We calculated the formation energy and density of states near the Fermi level of 10 crystals that contain cobalt with PBEsol, using the unnamed code, and collect the results in the table below. The mean atomic mass listed in the table is not a calculated quantity but follows directly from the chemical formula.

| crystal | structure | formation energy (eV/atom) | DOS within 0.2 eV of the Fermi level (states/eV per atom) | mean atomic mass (u) |
|---|---|---|---|---|
| ZrHfCo4Si4 | Cmmm | -0.862 | 0.5 | 61.78 |
| Hf2Co4Si3Ge | Amm2 | -0.746 | 0.5 | 74.96 |
| VCoB2 | I-4m2 | -0.662 | 0.5 | 32.87 |
| CoNi2Si6 | Immm | -0.533 | 0.1 | 38.31 |
| Co2RuSi6 | Immm | -0.487 | 0.4 | 43.05 |
| TaAlCoNi | P4mm | -0.436 | 0.6 | 81.39 |
| Fe5Co4Pt | P4/mmm | -0.043 | 0.7 | 71.00 |
| TiCo | WC type | -0.035 | 1.4 | 53.40 |
| Co4Ru | C2/m | 0.122 | 1.5 | 67.36 |
| NbCo2Cu | P3m1 | 0.228 | 0.9 | 68.58 |

A higher density of states near the Fermi level is, for most of the crystals, accompanied by a higher formation energy. For ZrHfCo4Si4 and CoNi2Si6 the trend is reversed: ZrHfCo4Si4 has the higher density of states near the Fermi level of the two (0.5 states/eV per atom against 0.1 states/eV per atom), while its formation energy is lower (-0.862 eV/atom against -0.533 eV/atom). The same kind of exception also holds for Hf2Co4Si3Ge and Co2RuSi6, where the density of states near the Fermi level of Hf2Co4Si3Ge (0.5 states/eV per atom) is higher than that of Co2RuSi6 (0.4 states/eV per atom), although the formation energy of Hf2Co4Si3Ge (-0.746 eV/atom) is lower than the -0.487 eV/atom of Co2RuSi6. Of all entries, the formation energy is highest for NbCo2Cu, at 0.228 eV/atom, and lowest for ZrHfCo4Si4, at -0.862 eV/atom.